Computed substitution energy and distance to the site's neighbours for platinum-doped crystals that contain iridium

We report here the substitution energy and distance to the site's neighbours of 10 platinum-doped crystals that contain iridium, as calculated at the PET-OMat-S level in UPET.

```
crystal     crystal structure                      defect  substitution energy (eV)  mean distance to neighbours (Å)
AlIr                CsCl type  Pt-doped, cell of 32 atoms                      0.51                             2.63
IrRu5                     R32  Pt-doped, cell of 24 atoms                      0.32                             2.72
Ir                        hcp  Pt-doped, cell of 36 atoms                      0.29                             2.77
CoPdIr2Si8               Cmmm  Pt-doped, cell of 24 atoms                      0.08                             2.51
CrIr3              Cu3Au type  Pt-doped, cell of 32 atoms                      0.06                             2.72
LaIrSi3                  I4mm  Pt-doped, cell of 25 atoms                     −0.05                             2.44
HfTiIr2Si4                 Pm  Pt-doped, cell of 32 atoms                     −0.16                             2.73
Ti3Ir                   Pm-3n  Pt-doped, cell of 32 atoms                     −0.26                             2.82
Al4CuIr                  R-3m  Pt-doped, cell of 24 atoms                     −0.51                             2.56
CaIr2             cubic Laves  Pt-doped, cell of 24 atoms                     −0.74                             2.72
```

The distance to the site's neighbours gives no useful indication of the substitution energy for the crystals listed here.

The defects are neutral, and their energies are for atoms exchanged with the pure elements.